Calculations with rSCAN in VASP were carried out for 7 point defects in crystals that contain fluorine. The resulting maximum atomic spin moment and gap between filled and empty levels are summarized in the table. Prior to these calculations, the structures were relaxed with PBE.

\begin{tabular}{lrrrr}
\hline
crystal & crystal structure & defect & max. spin moment of an atom (μB) & gap between filled and empty levels (eV) \\
\hline
BaLiGaF6 & P312 & H interstitial, cell of 28 atoms & 0.379 & 3.8 \\
Na3HfF8 & Cmcm & H interstitial, cell of 25 atoms & 0.459 & 2.0 \\
CaF2 & Pnma & Bi-doped, cell of 24 atoms & 0.614 & 1.4 \\
KAuF4 & I4/mcm & Se-doped, cell of 24 atoms & 0.526 & 0.8 \\
CaSnF6 & R-3 & Sb-doped, cell of 32 atoms & 0.334 & 0.4 \\
CsBe2BO3F2 & R32 & Be vacancy, cell of 35 atoms & 0.357 & 0.1 \\
NaBiF4 & R-3m & Se-doped, cell of 24 atoms & 0.534 & 0.0 \\
\hline
\end{tabular}

The largest maximum atomic spin moment in the table is found for Bi-doped CaF2 (0.614 μB), and the smallest maximum atomic spin moment for Sb-doped CaSnF6 (0.334 μB). Within this set, the maximum atomic spin moment cannot be inferred from the gap between filled and empty levels, as no clear trend connects the two.